Computed band gap and effective hole mass, crystals that contain antimony

Here we list 17 crystals that contain antimony together with their band gap and effective hole mass. The values are results of r2SCAN+rVV10 calculations that we run in VASP 6.6.1. All structures come from a prior relaxation with rev-vdW-DF2.

```
crystal      structure  band gap (eV)  hole mass (mₑ)
Ge2Bi3SbTe8         Cm           0.41            0.41
GeBi3SbSe7        P3m1           0.43            0.20
Ge2Sb2S5         P-3m1           0.49            0.30
ScGe2SbS5         P3m1           0.84            0.86
GeBiSbTe4           Cm           0.32            0.31
TaSn2SbO6         Amm2           1.37            0.61
NbSn2SbO6         Amm2           1.35            0.56
Ge2Bi3SbTe8         Pm           0.55            0.08
GeSb2Te2S2         R3m           0.47            0.24
ScGe2SbSe5        P3m1           0.69            0.47
B2SbN3        P6_3/mcm           0.79            1.30
Ge2SbSe2I3        Cmcm           0.73            1.36
ScGe2SbTe5        P3m1           0.35            0.09
Ge2Sb2Se2S3       P3m1           0.34            0.18
SnBiSbTe4       P2_1/m           0.39            0.07
BSbN2            P-3m1           1.72            0.59
Sn2BiSb3Te8         Pm           0.30            0.06
```

The effective hole mass ranges from 0.06 mₑ for Sn2BiSb3Te8 to 1.36 mₑ for Ge2SbSe2I3. Most crystals that have a larger band gap also show a larger effective hole mass. Compare Ge2Bi3SbTe8 (Pm) with GeBiSbTe4: Ge2Bi3SbTe8 (Pm) has the larger band gap, 0.55 eV against 0.32 eV, while its effective hole mass of 0.08 mₑ is smaller than the 0.31 mₑ of GeBiSbTe4. A further case is BSbN2, which has a larger band gap than Ge2SbSe2I3 (1.72 eV and 0.73 eV) but an effective hole mass that is smaller than the one for Ge2SbSe2I3 (0.59 mₑ versus 1.36 mₑ). Along ScGe2SbS5 0.86 mₑ, ScGe2SbSe5 0.47 mₑ, ScGe2SbTe5 0.09 mₑ, where one element moves down its group, the effective hole mass falls step by step. The 7 crystals that contain tellurium have a mean effective hole mass of 0.18 mₑ, the others one of 0.64 mₑ.